For 12 crystals of the Cu3Au type, we calculated the lattice parameter a and formation energy with PBE in CP2K, and the results are listed in the table. The mean atomic mass follows from the formula of each crystal and was not calculated.

| crystal | a (Å) | mean atomic mass (u) | formation energy (eV/atom) |
|---|---|---|---|
| Pd3Pt | 3.956 | 128.59 | -0.01 |
| Nb3Sn | 4.238 | 99.36 | -0.03 |
| Mg3Sn | 4.560 | 47.91 | -0.09 |
| Nb3Ge | 4.115 | 87.84 | -0.19 |
| Nb3Ga | 4.120 | 87.11 | -0.13 |
| Ni3Sn | 3.759 | 73.70 | -0.07 |
| Cr3Ge | 3.662 | 57.15 | 0.22 |
| Ni3Ir | 3.622 | 92.07 | 0.05 |
| LiSc3 | 4.547 | 35.45 | 0.23 |
| Nb3Si | 4.078 | 76.70 | -0.24 |
| Rh3Ir | 3.844 | 125.24 | 0.00 |
| Nb3Pb | 4.291 | 121.48 | 0.20 |

Of all the crystals listed, Mg3Sn has the largest lattice parameter a (4.560 Å) and Ni3Ir the smallest (3.622 Å). The mean atomic mass and the lattice parameter a of these crystals do not follow each other in any clear way.